## Results for crystals of four elements: maximum atomic spin moment and band gap on the k-point mesh

The following table gives the maximum atomic spin moment and band gap on the k-point mesh of 15 crystals of four elements, as calculated in VASP 6.6.1 with r2SCAN. Structural relaxation was done in advance with PBE+U, and these calculations start from the relaxed structures. A gap below 0.1 eV counts as zero. Not all of these crystals are known to be makeable. Some exist only on paper, and calculations of this kind do not settle the question.

| crystal | structure | max. spin moment of an atom (μB) | gap on the k-point mesh (eV) |
|---|---|---|---|
| CrFeAsO5 | C2/c | 3.7 | 0.5 |
| V2CuAgO4 | Cm | 1.9 | 0.0 |
| Na3NiAg2O4 | Pmn2_1 | 1.9 | 0.8 |
| Mn2Al2Bi2O9 | Pbam | 3.7 | 1.0 |
| Mg6MnCoO8 | P4/mmm | 4.4 | 0.0 |
| NaLi2VO3 | P4_2/mnm | 1.7 | 0.0 |
| NaLiCrF5 | P-1 | 2.9 | 2.5 |
| LiNiMo2O8 | C2/c | 1.8 | 0.2 |
| ZrNb2NiO8 | P2 | 1.7 | 2.4 |
| Na4Li2Co3O6 | C2/c | 2.5 | 0.7 |
| Cs2RbNiF6 | R-3m | 1.0 | 0.0 |
| V2Mn2FeO8 | Cmce | 4.5 | 0.7 |
| Ba3MnRe2O9 | P6_3/mmc | 4.4 | 0.0 |
| LiCoAs2O7 | C2 | 3.1 | 0.9 |
| Li4MnTeO6 | C2 | 4.5 | 1.3 |

Knowing the maximum atomic spin moment of a crystal in this table says little about its band gap on the k-point mesh.